For 9 rhenium-doped crystals, the change in volume per atom and distance to the site's neighbours were calculated at the r2SCAN level using VASP. The results are collected in the following table.

```
crystal   crystal structure                      defect  change in volume (%)  mean distance to neighbours (Å)
SrCaOsH6              F-43m  Re-doped, cell of 36 atoms                  0.98                            1.775
IrO2               P4_2/mnm  Re-doped, cell of 24 atoms                  0.56                            1.957
Si                  diamond  Re-doped, cell of 32 atoms                  0.29                            2.368
InAs            zinc blende  Re-doped, cell of 32 atoms                 -1.32                            2.407
InCuSe2               I-42d  Re-doped, cell of 32 atoms                 -1.70                            2.414
CdSe               wurtzite  Re-doped, cell of 36 atoms                 -0.53                            2.421
HfW2            cubic Laves  Re-doped, cell of 24 atoms                 -0.48                            2.666
CoWP                   Pnma  Re-doped, cell of 24 atoms                 -0.27                            2.741
Au5Sn                   R32  Re-doped, cell of 24 atoms                 -2.00                            2.869
```

In general, the larger the distance to the site's neighbours, the smaller the change in volume per atom, although the trend is not strict. Compare Re-doped CoWP and Re-doped InAs: the distance to the site's neighbours is 2.741 Å for Re-doped CoWP and 2.407 Å for Re-doped InAs, so Re-doped CoWP has the larger distance to the site's neighbours. Its change in volume per atom, however, is larger: -0.27 % against -1.32 %. Although the distance to the site's neighbours of Re-doped Si (2.368 Å) nearly equals that of Re-doped InAs (2.407 Å), the change in volume per atom differs clearly, 0.29 % for Re-doped Si and -1.32 % for Re-doped InAs.